# Crystals of 5 elements: calculated mean nearest-neighbour distance, band gap and formation energy

We calculated the mean nearest-neighbour distance, band gap and formation energy of 10 crystals of 5 elements with r2SCAN in VASP. The results are collected in the table.

```
crystal        structure  mean nearest-neighbour distance (Å)  band gap (eV)  formation energy (eV/atom)
Ga3B2SbAs3N3        P31m                               1.9108          0.000                       0.012
Hf2Ti2NbC3N2        Imm2                               2.2043          0.000                      −1.384
NiPd3Pt2Si2Ge         Pm                               2.4108          0.000                      −0.616
Al4Tl4SbAs3P4       P3m1                               2.5147          0.000                      −0.166
Sr4MgCdSi4O14        P-4                               1.8038          4.522                      −3.116
Cs3KTi2Ag4Te8       Amm2                               2.9525          1.142                      −0.872
KNaTaNbO6          F-43m                               2.1505          2.291                      −2.858
GeSnBiSb3Te8          Pm                               2.9208          0.000                      −0.011
BaSrTaSnO6          P4mm                               2.1946          0.000                      −2.812
CdCu2SnTeSe3        Ama2                               2.4938          0.000                      −0.393
```

The formation energy and the band gap tend to run in opposite directions: a higher formation energy usually comes with a smaller band gap. Cs3KTi2Ag4Te8 does not follow this tendency: its formation energy is higher than that of BaSrTaSnO6 (−0.872 eV/atom compared with −2.812 eV/atom), yet its band gap is larger (1.142 eV compared with 0.000 eV). A mean formation energy of −2.929 eV/atom is found for the 3 crystals that contain oxygen, against −0.490 eV/atom for the remaining ones.